The data set covers 17 crystals that contain sulfur. Their mean nearest-neighbour distance, longitudinal speed of sound and Young's modulus are computed values, from SevenNet-l3i5 calculations run in SevenNet 0.13.0.

```
crystal             mean nearest-neighbour distance (Å)  longitudinal speed of sound (km/s)  Young's modulus (GPa)
NbCu3Se3S (R3m)                                  2.3864                                3.37                     41
MgCd2Hg3S6 (P3m1)                                2.5564                                3.56                     41
NbCu3SeS3 (R3m)                                  2.3527                                3.62                     43
Cd4Te2SeS (P4/mmm)                               2.8743                                3.68                     62
Ga2NiSe2S2 (C2)                                  2.2925                                3.70                     45
Ga2CuAgTe2S2 (C2)                                2.4515                                3.76                     46
GaCuHg2S4 (Aem2)                                 2.3815                                3.76                     52
AlAgTeS (P1)                                     2.4546                                3.76                     40
In4SeS5 (C2)                                     2.5971                                4.29                     48
Mg2Cd2SeS3 (Cm)                                  2.5135                                4.46                     45
Zn3PbS4 (Pm-3m)                                  2.6951                                4.54                     82
AlGaAg2S4 (I-4)                                  2.3584                                4.55                     49
AlGaIn2S5O (Cm)                                  2.2962                                4.68                     57
Hf4SO7 (P1)                                      2.1029                                4.70                    161
CoPdSO (R3m)                                     2.0925                                5.27                     92
FeTeS (Pmn2_1)                                   2.3512                                5.38                    134
MgS (rock salt)                                  2.6141                                7.05                    108
```

Across the set, longitudinal speed of sound ranges from 3.37 km/s for NbCu3Se3S to 7.05 km/s for MgS. In most cases, the entries with a higher Young's modulus are also those with a higher longitudinal speed of sound. Cd4Te2SeS and Mg2Cd2SeS3 go against this tendency. The Young's modulus of Cd4Te2SeS is higher (62 GPa compared with 45 GPa), but its longitudinal speed of sound, at 3.68 km/s, is lower than the 4.46 km/s of Mg2Cd2SeS3. Of the crystals in the table, 4 contain copper. Their mean longitudinal speed of sound is 3.63 km/s, whereas the others average 4.59 km/s.

Whether each of these crystals can be made is not shown by the calculations, and some of them exist only on paper.